Each of the 7 crystals that contain gold in the table was calculated with PBEsol using VASP, and the columns give their product of resistivity and mean free path and density of states near the Fermi level.

```
crystal	structure	resistivity × mean free path (×10⁻¹⁶ Ω m²)	DOS within 0.2 eV of the Fermi level (states/eV per atom)
MnAu	CsCl type	7.7	0.6
AuGe2	fluorite	8.0	0.5
AuSn2	fluorite	8.7	0.5
Li2TlAu	F-43m	10.4	0.3
Au3Pt	I4/mmm	10.7	0.3
LuInAu2	Heusler	10.7	0.4
InAg2Au	P3m1	12.7	0.2
```

If the crystals are compared in pairs, the one with the higher density of states near the Fermi level mostly has the smaller product of resistivity and mean free path. An exception is found in LuInAu2 and Li2TlAu, where the crystal with the higher density of states near the Fermi level, LuInAu2 (0.4 states/eV per atom against 0.3 states/eV per atom), has the larger product of resistivity and mean free path, 10.7 ×10⁻¹⁶ Ω m² against 10.4 ×10⁻¹⁶ Ω m². The density of states near the Fermi level ranges from 0.2 states/eV per atom for InAg2Au to 0.6 states/eV per atom for MnAu.